## Films that contain tin compared by electron affinity, ionisation energy and band gap

The table below lists the electron affinity, ionisation energy and band gap of 8 films that contain tin, as calculated with r2SCAN in VASP 6.6.1. The geometries were not optimised in this step, having previously been relaxed with PBEsol.

| crystal | crystal structure | film | electron affinity (eV) | ionisation energy (eV) | band gap (eV) |
|---|---|---|---|---|---|
| SnF2(001) | P4_12_12 | 6.1 Å | 2.794 | 6.031 | 3.2 |
| BaSnS2(010) | P2_1/c | 18.0 Å | 1.759 | 3.799 | 2.0 |
| GeSnN2(010) | Ima2 | 7.7 Å | 3.309 | 4.857 | 1.5 |
| SiGe2Sn(11-20) | R3m | 8.2 Å, H-capped | 3.350 | 4.682 | 1.3 |
| SnSeS(110) | I4_1md | 7.9 Å | 5.008 | 6.012 | 1.0 |
| Zr3Sn3Se2S10(110) | – | 8 Å, Se at the surface | 5.274 | 6.271 | 1.0 |
| GeSn(110) | zinc blende | 10.8 Å, H-capped | 3.769 | 4.561 | 0.8 |
| Sn2SeS(100) | Pmn2_1 | 6.2 Å | 4.281 | 5.030 | 0.7 |

As a rule, though with some exceptions, the crystals with a larger band gap are those with a smaller electron affinity. One departure concerns Zr3Sn3Se2S10(110) and Sn2SeS(100). With a band gap of 1.0 eV, Zr3Sn3Se2S10(110) exceeds Sn2SeS(100) (0.7 eV), while its electron affinity, at 5.274 eV, is larger than that of Sn2SeS(100), at 4.281 eV. Of the crystals listed, Zr3Sn3Se2S10(110) has the largest electron affinity, at 5.274 eV, and BaSnS2(010) the smallest electron affinity, at 1.759 eV. A mean electron affinity of 4.854 eV is found for the 3 crystals that contain selenium, as against 2.996 eV for the rest of the table.